## Calculated density, volume per atom and lattice parameter c for crystals of space group I4/m that contain oxygen

The table lists the density, volume per atom and lattice parameter c of 6 crystals of space group I4/m that contain oxygen, calculated with PET-OMAD-S+D3(BJ) in UPET 0.3.1. The mean atomic masses are determined by the formulas, not by the calculations.

| crystal | density (g/cm³) | volume per atom (Å³) | mean atomic mass (u) | c (Å) |
|---|---|---|---|---|
| Ba2CaTeO6 | 6.1 | 14.68 | 53.83 | 8.414 |
| Ba2CaWO6 | 6.9 | 14.30 | 59.46 | 8.365 |
| Ba2CaMoO6 | 5.9 | 14.20 | 50.67 | 8.350 |
| Sr2HfTiO6 | 6.7 | 12.33 | 49.76 | 8.001 |
| Sr2MgWO6 | 6.6 | 12.00 | 47.94 | 7.923 |
| Sr2VIrO6 | 7.6 | 11.31 | 51.44 | 7.751 |

The order of the crystals by volume per atom and by lattice parameter c is identical, without exception. No crystal in the table exceeds the lattice parameter c of Ba2CaTeO6, which is 8.414 Å, and none falls below that of Sr2VIrO6, which is 7.751 Å.